# Table of minimum direct gaps for crystals that contain niobium

For 13 crystals that contain niobium we calculated the minimum direct gaps with GLLB-SC in GPAW, and the results are gathered in the table below. The geometries were taken from an earlier relaxation with PBE. Note on the columns: the mean atomic mass follows from the formula alone and does not depend on the calculations.

```
crystal     structure  mean atomic mass (u)  minimum direct gap (eV)
LiNbO3            R-3                  29.6                     6.51
NbAlFe2       Heusler                  57.9                     0.67
Li16Nb2N8O        R-3                  15.7                     6.12
Ta2NbAsO10       Amm2                  49.3                     5.42
NbN            I4_1md                  53.5                     1.13
NaNbO3            R3m                  32.8                     5.52
SrLi2Nb2O7       Cmcm                  33.3                     3.98
Li2NbBiO6         R-3                  41.2                     3.01
ScNbO4          P-4m2                  33.6                     4.19
NbTl3Se4        I-43m                 127.7                     3.37
NaLiTaNbO6         C2                  40.0                     6.46
NaLiTaNbO6         R3                  40.0                     5.64
NbNO           I4_1md                  41.0                     3.01
```

Sorting the table by minimum direct gap shows the mean atomic mass mostly falling, so crystals with a larger minimum direct gap usually have a lower mean atomic mass. The tendency does not hold for NaLiTaNbO6 (C2) and NaNbO3. Although the minimum direct gap of NaLiTaNbO6 (C2) is larger (6.46 eV against 5.52 eV), its mean atomic mass is higher than that of NaNbO3 (40.0 u against 32.8 u). A further exception is found in NaLiTaNbO6 (R3) and SrLi2Nb2O7, where NaLiTaNbO6 (R3) has the larger minimum direct gap of the two (5.64 eV versus 3.98 eV) while its mean atomic mass (40.0 u) is higher than that of SrLi2Nb2O7 (33.3 u). LiNbO3 shows the largest minimum direct gap in this set, 6.51 eV, and NbAlFe2 the smallest, 0.67 eV.